**Effective hole mass and Poisson's ratio of crystals that contain iron**

For 8 crystals that contain iron we calculated effective hole mass and Poisson's ratio with PBEsol, using VASP 6.6.1, and collected the results in the table.

```json
[
  {"crystal": "VFeBi (half-Heusler)", "hole mass (mₑ)": 1.1, "Poisson's ratio": 0.41},
  {"crystal": "NbFeBi (half-Heusler)", "hole mass (mₑ)": 0.9, "Poisson's ratio": 0.33},
  {"crystal": "Nb3VFe4Sb4 (P-43m)", "hole mass (mₑ)": 1.0, "Poisson's ratio": 0.31},
  {"crystal": "Nb4Fe4Sb3As (P-43m)", "hole mass (mₑ)": 1.1, "Poisson's ratio": 0.29},
  {"crystal": "FePI (Pmn2_1)", "hole mass (mₑ)": 0.5, "Poisson's ratio": 0.22},
  {"crystal": "FeRuS4 (P2/m)", "hole mass (mₑ)": 0.8, "Poisson's ratio": 0.22},
  {"crystal": "FeSe2 (Pnnm)", "hole mass (mₑ)": 0.6, "Poisson's ratio": 0.20},
  {"crystal": "FeSeS (Pmn2_1)", "hole mass (mₑ)": 0.7, "Poisson's ratio": 0.20}
]
```

The effective hole mass and the Poisson's ratio tend to rise together: a larger effective hole mass usually comes with a higher Poisson's ratio. Nb4Fe4Sb3As and NbFeBi go against this. The effective hole mass is 1.1 mₑ for Nb4Fe4Sb3As and 0.9 mₑ for NbFeBi, while the Poisson's ratio is 0.29 for Nb4Fe4Sb3As and 0.33 for NbFeBi, so Nb4Fe4Sb3As has the lower Poisson's ratio despite its larger effective hole mass. Another case that does not fit is FeSeS compared with FePI. With 0.7 mₑ, FeSeS has a larger effective hole mass than FePI with 0.5 mₑ, and still the Poisson's ratio of FeSeS (0.20) is lower than that of FePI (0.22).